We calculated the change in volume per atom and distance to the site's neighbours of 8 point defects in crystals that contain selenium with PET-OMAD-S+D3(BJ) as implemented in UPET, and the values are collected in the table.

```
crystal,crystal structure,defect,change in volume (%),mean distance to neighbours (Å)
WSeS,Pm,25% Bi,6.44,2.84
ZnCdSeS,R3m,25% Br,3.80,2.71
MoSeS,P6_3mc,"25% I, +1.5% biaxial strain in the (0001) plane",1.73,2.77
GaCuSe2,I-42d,6.25% Cl,0.43,2.50
MgCdHg2Se4,Pmm2,"As-doped, cell of 32 atoms",-0.26,2.53
W2Mo2Te5Se3,Cm,10% Sb,-0.49,2.74
HfSe2,CdI2 type,"12.5% P, −3% biaxial strain in the (0001) plane",-1.31,2.53
Sb2TeSeS,P2/m,12.5% Hg,-1.71,2.89
```

- Among these crystals, the change in volume per atom reached its maximum of 6.44 % for WSeS with 25% Bi and its minimum of -1.71 % for Sb2TeSeS with 12.5% Hg.
- The data gave no indication that the change in volume per atom and the distance to the site's neighbours were related.
- The 4 crystals that contain sulfur had a mean change in volume per atom of 2.56 %, compared with -0.41 % for the remainder.